# Density of states near the Fermi level, defect formation energy and maximum shift of a host atom of nitrogen interstitials

For 9 nitrogen interstitials we computed the density of states near the Fermi level, defect formation energy and maximum shift of a host atom with PBEsol in the unnamed plane-wave code, and the results are collected in the table.

| crystal | crystal structure | defect | DOS within 0.4 eV of the Fermi level (states/eV per atom) | defect formation energy (eV) | max. shift of a host atom (Å) |
|---|---|---|---|---|---|
| ThLuAl6 | P-6m2 | N interstitial, cell of 25 atoms | 0.415 | −1.0 | 0.1 |
| Al | fcc | N interstitial, cell of 37 atoms | 0.402 | −1.0 | 0.1 |
| Os | hcp | N interstitial, +1.5% biaxial strain in the (0001) plane, cell of 37 atoms | 0.578 | 2.8 | 0.1 |
| Zr5HfN6 | C2/m | N interstitial, cell of 25 atoms | 0.267 | 3.0 | 0.3 |
| ScIrAs | P-62m | N interstitial, cell of 28 atoms | 0.434 | 0.2 | 0.4 |
| ZnAl3C3 | R3m | N interstitial, cell of 29 atoms | 0.222 | −0.6 | 0.5 |
| HfB2 | P6/mmm | N interstitial, cell of 55 atoms | 0.120 | 3.8 | 0.5 |
| MgHf2IN3 | P4/mmm | N interstitial, cell of 29 atoms | 0.123 | 1.5 | 0.5 |
| Zr2CN | Pmmm | N interstitial, +3% biaxial strain in the (100) plane, cell of 33 atoms | 0.269 | 1.8 | 0.6 |

- A lower density of states near the Fermi level is usually found in the crystals with a larger maximum shift of a host atom, although not in every case.
- The tendency does not hold for the N interstitial in ScIrAs and the N interstitial in Al. The maximum shift of a host atom of the N interstitial in ScIrAs is larger, 0.4 Å compared with 0.1 Å, but its density of states near the Fermi level, 0.434 states/eV per atom, is higher than that of the N interstitial in Al, 0.402 states/eV per atom.
- In the density of states near the Fermi level column the two ends are the N interstitial in Os and the N interstitial in HfB2: the N interstitial in Os has the highest density of states near the Fermi level with 0.578 states/eV per atom, and the N interstitial in HfB2 the lowest density of states near the Fermi level with 0.120 states/eV per atom.
- Averaged over the 3 crystals that contain hafnium, the density of states near the Fermi level is 0.170 states/eV per atom. For the remaining crystals the average is 0.387 states/eV per atom.

The defect energies are for neutral defects, with atoms exchanged with the pure elements.